Listed here are 14 crystals of space group Cmc2_1 with their mean nearest-neighbour distance and density, as calculated with SevenNet-l3i5+D3(BJ) in SevenNet 0.13.0. I did not calculate the mean atomic mass: it follows from the formula alone.

<table>
<tr><th>crystal</th><th>mean atomic mass (u)</th><th>mean nearest-neighbour distance (Å)</th><th>density (g/cm³)</th></tr>
<tr><td>Cs2S3</td><td>72.40</td><td>2.63</td><td>3.5</td></tr>
<tr><td>Rb2S3</td><td>53.42</td><td>2.57</td><td>3.0</td></tr>
<tr><td>HgBr2</td><td>120.13</td><td>2.53</td><td>6.3</td></tr>
<tr><td>K2S3</td><td>34.88</td><td>2.51</td><td>2.2</td></tr>
<tr><td>LaTaO4</td><td>63.98</td><td>2.03</td><td>7.7</td></tr>
<tr><td>TaBiO4</td><td>75.65</td><td>2.03</td><td>9.0</td></tr>
<tr><td>La2Ti2O7</td><td>44.14</td><td>1.98</td><td>5.8</td></tr>
<tr><td>MgZn2O3</td><td>33.84</td><td>1.98</td><td>4.7</td></tr>
<tr><td>Ti2SN2</td><td>31.16</td><td>1.97</td><td>3.1</td></tr>
<tr><td>Sc2ZrGeO7</td><td>33.25</td><td>1.95</td><td>4.6</td></tr>
<tr><td>GaInO3</td><td>46.51</td><td>1.93</td><td>6.0</td></tr>
<tr><td>AlGa2N3</td><td>34.74</td><td>1.91</td><td>5.2</td></tr>
<tr><td>BrF3</td><td>34.22</td><td>1.88</td><td>3.6</td></tr>
<tr><td>AlGaO3</td><td>28.94</td><td>1.84</td><td>4.8</td></tr>
</table>

I see a general tendency for the mean nearest-neighbour distance to be larger in crystals whose mean atomic mass is higher. Compare GaInO3 and MgZn2O3. Although the mean atomic mass of GaInO3 (46.51 u) is higher than that of MgZn2O3 (33.84 u), the mean nearest-neighbour distance of GaInO3 (1.93 Å) is smaller than that of MgZn2O3 (1.98 Å). TaBiO4 and Rb2S3 depart from the tendency as well. Although TaBiO4 has the higher mean atomic mass of the two (75.65 u versus 53.42 u), its mean nearest-neighbour distance (2.03 Å) is smaller than that of Rb2S3 (2.57 Å). I find the largest mean nearest-neighbour distance for Cs2S3 and the smallest for AlGaO3, at 2.63 Å and 1.84 Å respectively. The mean atomic mass hardly differs between K2S3 (34.88 u) and BrF3 (34.22 u), yet the mean nearest-neighbour distance does: 2.51 Å against 1.88 Å. In the series K2S3 2.51 Å, Rb2S3 2.57 Å, Cs2S3 2.63 Å a single element is replaced by the next one down its group each time, and each replacement raises the mean nearest-neighbour distance.